## Results for crystals of space group P-6m2: net spin moments per atom

The table lists the net spin moments per atom of 8 crystals of space group P-6m2, calculated with HSE06 in the unnamed code. The geometries used here were relaxed with PBE in a separate step. The mean atomic mass is not a calculated result. It follows from the formula.

| crystal | net moment per atom (μB) | mean atomic mass (u) |
|---|---|---|
| Mn2PCl | 0.000 | 44 |
| Mn2In2N3Cl3 | 0.725 | 49 |
| CsRbNi2Cl6 | 0.400 | 55 |
| Mn2SbCl | 0.000 | 67 |
| TiPbN2 | 0.368 | 71 |
| V2Te2S | 0.000 | 78 |
| Ru4SiGe | 0.553 | 84 |
| Mn2BiCl | 0.000 | 89 |

In this set, the mean atomic mass does not follow the net spin moment per atom in any clear way.